**Distance to the site's neighbours and substitution energy for bismuth-doped crystals**

This section collects distance to the site's neighbours and substitution energy for 13 bismuth-doped crystals. All values are my own SevenNet-l3i5 results from SevenNet 0.13.0.

\begin{tabular}{lrrrr}
\hline
crystal & crystal structure & defect & mean distance to neighbours (Å) & substitution energy (eV) \\
\hline
Hf3SnO8 & Immm & Bi-doped, cell of 24 atoms & 2.24 & 8.08 \\
Ti3NbO8 & Pmm2 & Bi-doped, cell of 24 atoms & 2.29 & 4.61 \\
NbC & rock salt & Bi-doped, cell of 32 atoms & 2.32 & 7.23 \\
HfNbCN & R3m & Bi-doped, cell of 28 atoms & 2.47 & 6.10 \\
ZrHfN2 & P-3m1 & Bi-doped, cell of 32 atoms & 2.51 & 6.77 \\
SrO & rock salt & Bi-doped, cell of 32 atoms & 2.63 & 4.23 \\
Si7Ge3 & Cm & Bi-doped, cell of 30 atoms & 2.67 & 1.48 \\
GeSn & P3m1 & Bi-doped, cell of 24 atoms & 2.82 & 0.33 \\
Ti & P6/mmm & Bi-doped, cell of 36 atoms & 2.95 & -0.69 \\
KLuS2 & C2/m & Bi-doped, −1.5\% biaxial strain in the (10-10) plane, cell of 36 atoms & 2.98 & 4.50 \\
TaW2C & R-3m & Bi-doped, cell of 28 atoms & 3.03 & 1.71 \\
PtTe2 & – & Bi-doped, sheet, cell of 36 atoms & 3.09 & 1.21 \\
MoTeS & – & Bi-doped, sheet, cell of 36 atoms & 3.11 & 0.74 \\
\hline
\end{tabular}

Where the distance to the site's neighbours is larger, the substitution energy tends to be lower. Bi-doped KLuS2 and Bi-doped Si7Ge3 go against this: Bi-doped KLuS2 has the larger distance to the site's neighbours of the two (2.98 Å against 2.67 Å), yet its substitution energy is higher (4.50 eV against 1.48 eV). Another case I noted: the distance to the site's neighbours of Bi-doped TaW2C is larger than that of Bi-doped GeSn (3.03 Å and 2.82 Å), while its substitution energy, at 1.71 eV, is higher than the 0.33 eV I obtained for Bi-doped GeSn. Bi-doped Ti and Bi-doped KLuS2 have nearly the same distance to the site's neighbours (2.95 Å and 2.98 Å) but clearly different substitution energy (−0.69 eV and 4.50 eV).

I treat the defects as neutral and give their energies for atoms exchanged with the pure elements.